**Volume per atom, density and band gap for a set of crystals of space group Ima2 that contain oxygen**

This table summarises the volume per atom, density and band gap of 14 crystals of space group Ima2 that contain oxygen. The values are not measured but were calculated with PBEsol in VASP. The mean atomic mass given in the table is not a result of the calculations but follows directly from the formula.

```
crystal    volume per atom (Å³)  mean atomic mass (u)  density (g/cm³)  band gap (eV)
ZrSiO4                     25.4                  30.6              2.0           4.53
TiSiO4                     22.4                  23.3              1.7           3.71
SiGeO4                     20.6                  27.5              2.2           4.11
GeO2                       19.2                  34.9              3.0           3.61
Ba2In2O5                   16.8                  64.9              6.4           0.96
In2Pb2O5                   16.1                  80.4              8.3           1.14
Sr2In2O5                   15.5                  53.9              5.8           0.98
NbAgSO2                    15.0                  53.0              5.9           1.07
GaBSeO2                    14.3                  38.3              4.4           0.85
Ca2In2O5                   14.1                  43.3              5.1           1.00
MgZn2CdO4                  13.5                  41.4              5.1           0.88
MgZn2GeO4                  13.4                  36.5              4.5           1.00
GaBSO2                     13.3                  28.9              3.6           1.57
CO2                         9.2                  14.7              2.6           7.01
```

In general, the mean atomic mass decreases as the band gap increases, although the correspondence is not strict. One departure concerns In2Pb2O5 and GaBSeO2. With a band gap of 1.14 eV, In2Pb2O5 exceeds GaBSeO2 (0.85 eV), while its mean atomic mass, at 80.4 u, is higher than that of GaBSeO2, at 38.3 u. The mean band gap is 4.12 eV among the 3 crystals that contain silicon and 1.82 eV among those that do not.